# Single layers, band gap and ionisation energy from calculation

The table lists the band gap and ionisation energy of 16 single layers, calculated with HSE06 in Quantum ESPRESSO 7.5. Crystal structures were relaxed beforehand with PBE.

```
crystal   band gap (eV)  ionisation energy (eV)
B2PN                2.8                    5.61
AlBN2               4.5                    6.16
CrPS4               2.2                    6.69
MnI2                3.5                    6.80
CrI2Cl              2.2                    7.06
WMoO4               1.7                    7.26
MnCl2               4.7                    7.89
CdBr2               4.2                    8.06
Hg2Br3Cl            4.0                    8.09
H3BrO               6.4                    8.32
CrCl3               3.7                    8.39
MgHgCl4             3.7                    8.54
MgZnCl4             5.9                    8.94
CdCl2               5.0                    8.97
MgCl2               7.3                    9.23
H3OF                9.0                   10.40
```

The band gap ranges from 1.7 eV for WMoO4 to 9.0 eV for H3OF. In most cases the band gap is larger where the ionisation energy is higher. MgHgCl4 deviates from this trend: its ionisation energy (8.54 eV) exceeds that of MnCl2 (7.89 eV), yet its band gap (3.7 eV) is smaller than that of MnCl2 (4.7 eV). Averaged over the 3 crystals that contain chromium, the band gap is 2.7 eV. The other crystals average 4.8 eV.